The table lists the mean nearest-neighbour distance, elastic constant C13 and density of states near the Fermi level of 10 crystals of space group R32, calculated with HSE06 in the unnamed plane-wave code.

```json
[
  {"crystal": "Al2W3Mo3", "mean nearest-neighbour distance (Å)": 2.5418, "C13 (GPa)": 177, "DOS within 0.2 eV of the Fermi level (states/eV per atom)": 0.36},
  {"crystal": "Ta2VN3", "mean nearest-neighbour distance (Å)": 2.1563, "C13 (GPa)": 146, "DOS within 0.2 eV of the Fermi level (states/eV per atom)": 0.02},
  {"crystal": "TaV2N3", "mean nearest-neighbour distance (Å)": 2.0873, "C13 (GPa)": 141, "DOS within 0.2 eV of the Fermi level (states/eV per atom)": 0.04},
  {"crystal": "VMo2N3", "mean nearest-neighbour distance (Å)": 2.1080, "C13 (GPa)": 225, "DOS within 0.2 eV of the Fermi level (states/eV per atom)": 0.39},
  {"crystal": "TaW2N3", "mean nearest-neighbour distance (Å)": 2.1896, "C13 (GPa)": 266, "DOS within 0.2 eV of the Fermi level (states/eV per atom)": 0.39},
  {"crystal": "Al2Ru3Mo3", "mean nearest-neighbour distance (Å)": 2.4795, "C13 (GPa)": 191, "DOS within 0.2 eV of the Fermi level (states/eV per atom)": 0.45},
  {"crystal": "Pd3Se2", "mean nearest-neighbour distance (Å)": 2.5285, "C13 (GPa)": 56, "DOS within 0.2 eV of the Fermi level (states/eV per atom)": 0.29},
  {"crystal": "VW2N3", "mean nearest-neighbour distance (Å)": 2.1211, "C13 (GPa)": 254, "DOS within 0.2 eV of the Fermi level (states/eV per atom)": 0.41},
  {"crystal": "TaMo2N3", "mean nearest-neighbour distance (Å)": 2.1753, "C13 (GPa)": 246, "DOS within 0.2 eV of the Fermi level (states/eV per atom)": 0.42},
  {"crystal": "Al5Mo", "mean nearest-neighbour distance (Å)": 2.7055, "C13 (GPa)": 78, "DOS within 0.2 eV of the Fermi level (states/eV per atom)": 0.22}
]
```

- TaW2N3 has the highest elastic constant C13 in the table (266 GPa), and Pd3Se2 has the lowest (56 GPa).
- Elastic constant C13 and density of states near the Fermi level mostly rise together here.
- TaW2N3 runs against this: its elastic constant C13 is higher than that of Al2Ru3Mo3 (266 GPa against 191 GPa), but its density of states near the Fermi level is lower (0.39 states/eV per atom against 0.45 states/eV per atom).
- Ta2VN3 and Pd3Se2 also deviate. The elastic constant C13 of Ta2VN3 is higher (146 GPa against 56 GPa), but its density of states near the Fermi level, 0.02 states/eV per atom, is lower than the 0.29 states/eV per atom of Pd3Se2.